# Minimum direct gaps of crystals of three elements

Calculations with DD-r2SCANH, run in the unnamed plane-wave code, provide the minimum direct gaps of the 13 crystals of three elements listed below. All calculations start from geometries that had been relaxed with r2SCAN. Unlike the other columns, the mean atomic mass is determined by the formula alone and was not calculated.

<table>
<tr><th>crystal</th><th>structure</th><th>mean atomic mass (u)</th><th>minimum direct gap (eV)</th></tr>
<tr><td>V2MoO8</td><td>Cmm2</td><td>29.6</td><td>3.076</td></tr>
<tr><td>YVO4</td><td>I4_1/amd</td><td>34.0</td><td>5.573</td></tr>
<tr><td>Ca2SnO4</td><td>Pbam</td><td>37.6</td><td>5.844</td></tr>
<tr><td>LaVO4</td><td>I4_1/amd</td><td>42.3</td><td>5.710</td></tr>
<tr><td>BiVO4</td><td>I4_1/amd</td><td>54.0</td><td>4.230</td></tr>
<tr><td>Hf3SiO8</td><td>Immm</td><td>57.6</td><td>5.402</td></tr>
<tr><td>Cd2SnO4</td><td>Pbam</td><td>58.2</td><td>2.865</td></tr>
<tr><td>Hf3GeO8</td><td>Immm</td><td>61.3</td><td>4.971</td></tr>
<tr><td>Ge3Se4O2</td><td>P1</td><td>62.9</td><td>2.781</td></tr>
<tr><td>LuBiO4</td><td>C2/c</td><td>74.7</td><td>2.422</td></tr>
<tr><td>BeCd4Se5</td><td>I-4</td><td>85.4</td><td>2.331</td></tr>
<tr><td>Al2In3Sb5</td><td>R3m</td><td>100.7</td><td>0.910</td></tr>
<tr><td>ZnCd2Te3</td><td>Imm2</td><td>112.2</td><td>1.946</td></tr>
</table>

- Of all the entries, Ca2SnO4 shows the largest minimum direct gap (5.844 eV) and Al2In3Sb5 the smallest (0.910 eV).
- As a rule, those crystals whose minimum direct gap is larger have a mean atomic mass that is lower.
- Not every crystal fits. LaVO4 has a larger minimum direct gap than V2MoO8 (5.710 eV against 3.076 eV), but a higher mean atomic mass (42.3 u against 29.6 u).
- A mean minimum direct gap of 4.287 eV is found for the 10 entries that contain oxygen, against 1.729 eV for the rest of the table.